For this table we took 10 crystals of space group C2/c that contain oxygen and ran r2SCAN calculations in VASP to get their band gap on the k-point mesh and net spin moment per atom. The geometries came from an earlier relaxation with PBE+U. Zero stands for any gap under 0.1 eV. The mean atomic mass was simply worked out from each formula and was not part of the calculated results.

| crystal | mean atomic mass (u) | gap on the k-point mesh (eV) | net moment per atom (μB) |
|---|---|---|---|
| VAu2O3 | 82.1 | 0.00 | 0.1 |
| Cr2Al2CdO7 | 31.9 | 1.31 | 0.5 |
| Ba3CoPtO6 | 69.3 | 1.86 | 0.3 |
| Ta2VCo2O8 | 50.7 | 0.30 | 0.0 |
| Nb2Mn2NiO8 | 37.1 | 1.50 | 0.0 |
| SrMn2Al2O7 | 30.3 | 0.60 | 0.7 |
| ScVBi2O6 | 61.0 | 0.56 | 0.2 |
| BaGa2Fe2O7 | 41.7 | 2.62 | 0.0 |
| Ta2Mn2FeO8 | 50.4 | 0.79 | 0.0 |
| CoTeO2F2 | 42.8 | 1.37 | 0.0 |

Put side by side, band gap on the k-point mesh and net spin moment per atom showed no clear relation for these crystals.